### Young's modulus and formation energy for a set of crystals of space group Pmm2

The Young's modulus and formation energy of 7 crystals of space group Pmm2 were obtained from SevenNet-0 calculations run in SevenNet, and the results are tabulated here.

```
crystal      Young's modulus (GPa)  formation energy (eV/atom)
Cu2AgAu                      71.33                       0.049
Mn2NiCuBiSb                  61.93                       0.046
NiCu5AgPt                   116.27                       0.001
Fe2CoPt3Rh2                 182.39                      -0.118
VMnNi6                      174.89                      -0.177
Al5BAs6                      87.47                      -0.330
NbMoN2                      302.48                      -0.636
```

The calculated formation energy was highest for Cu2AgAu (0.049 eV/atom) and lowest for NbMoN2 (-0.636 eV/atom). Crystals with a higher Young's modulus mostly had a lower formation energy. One counterexample was Fe2CoPt3Rh2, whose Young's modulus of 182.39 GPa was higher than that of Al5BAs6, at 87.47 GPa. Its formation energy, -0.118 eV/atom, was nevertheless higher than the -0.330 eV/atom found for Al5BAs6.